## Point defects in crystals that contain gallium: calculated maximum shift of a host atom, defect formation energy and outward shift of the neighbours

The following table summarizes the maximum shift of a host atom, defect formation energy and outward shift of the neighbours of 11 point defects in crystals that contain gallium, as calculated with VASP 6.6.1 at the PBE level.

| crystal | crystal structure | defect | max. shift of a host atom (Å) | defect formation energy (eV) | mean outward shift of neighbours (Å) |
|---|---|---|---|---|---|
| GaInTe2 | P2/m | In-on-Ga antisite (site 1 of 2), cell of 24 atoms | 0.1 | -0.116 | 0.051 |
| GaP | wurtzite | P-on-Ga antisite, cell of 36 atoms | 0.0 | 3.455 | 0.040 |
| AlGaSbAs | Pmm2 | Ga-on-Al antisite, cell of 32 atoms | 0.0 | 0.134 | 0.004 |
| TiGa2O5 | C2/c | O vacancy (site 3 of 3), cell of 31 atoms | 0.3 | 4.759 | 0.002 |
| AlGa3B2P6 | Pm | P-on-Ga antisite (site 2 of 3), cell of 24 atoms | 0.2 | 1.943 | -0.012 |
| GaAlN2 | P3m1 | N vacancy (next to 3 Al and 1 Ga), cell of 31 atoms | 0.1 | 5.078 | -0.032 |
| Al4GaInN6 | Cm | N vacancy (site 5 of 6), cell of 35 atoms | 0.3 | 2.942 | -0.066 |
| GaAl3As4 | Pm | As vacancy (site 7 of 8), cell of 31 atoms | 0.5 | 3.768 | -0.158 |
| GaInSb2 | R3m | Ga-on-Sb antisite (next to 1 Ga and 3 In), cell of 28 atoms | 0.2 | 1.127 | -0.159 |
| Ga4SbAs2P | P3m1 | Ga vacancy (next to 1 As and 3 Sb), cell of 31 atoms | 0.4 | 1.434 | -0.338 |
| AlGaInSb3 | P3m1 | Al vacancy, cell of 23 atoms | 2.1 | 1.864 | -0.506 |

A larger outward shift of the neighbours is generally accompanied by a smaller maximum shift of a host atom, although the trend is not strict. Contrary to this tendency, the In-on-Ga antisite in GaInTe2 has a larger outward shift of the neighbours than the Ga-on-Al antisite in AlGaSbAs (0.051 Å against 0.004 Å), while its maximum shift of a host atom is larger (0.1 Å against 0.0 Å). The trend is not followed by the O vacancy in TiGa2O5 and the N vacancy in GaAlN2 either. With 0.002 Å, the O vacancy in TiGa2O5 has the larger outward shift of the neighbours of the two (compared with -0.032 Å for the N vacancy in GaAlN2), but its maximum shift of a host atom of 0.3 Å is larger than that of the N vacancy in GaAlN2, 0.1 Å.

The defects are considered in the neutral state, with energies given for exchange of atoms with the pure elements.